Results for the gap between filled and empty levels and maximum atomic spin moment of point defects in crystals that contain bismuth

Calculations with PBEsol in CP2K gave the gap between filled and empty levels and maximum atomic spin moment for 6 point defects in crystals that contain bismuth, which are tabulated below. The calculations were carried out on structures relaxed with r2SCAN.

```json
[
  {"crystal": "BiFeO3", "crystal structure": "R3c", "defect": "Pt-doped, cell of 40 atoms", "gap between filled and empty levels (eV)": 0.0, "max. spin moment of an atom (μB)": 3.9},
  {"crystal": "SrBi2O6", "crystal structure": "P-31m", "defect": "Ge-doped, cell of 27 atoms", "gap between filled and empty levels (eV)": 0.0, "max. spin moment of an atom (μB)": 0.2},
  {"crystal": "Ga2BiSe4", "crystal structure": "P4/nnc", "defect": "Bi vacancy, cell of 27 atoms", "gap between filled and empty levels (eV)": 0.0, "max. spin moment of an atom (μB)": 0.2},
  {"crystal": "Ba2BiSbCl2O4", "crystal structure": "Amm2", "defect": "Bi-on-Ba antisite (site 2 of 2), cell of 30 atoms", "gap between filled and empty levels (eV)": 0.2, "max. spin moment of an atom (μB)": 0.7},
  {"crystal": "BiVO4", "crystal structure": "I4_1/a", "defect": "middle pair of Cl dopants, cell of 24 atoms", "gap between filled and empty levels (eV)": 0.5, "max. spin moment of an atom (μB)": 1.0},
  {"crystal": "InBiO3", "crystal structure": "R3c", "defect": "Ge-doped, cell of 40 atoms", "gap between filled and empty levels (eV)": 0.8, "max. spin moment of an atom (μB)": 0.6}
]
```

The values gave no indication of a clear link between the maximum atomic spin moment and the gap between filled and empty levels.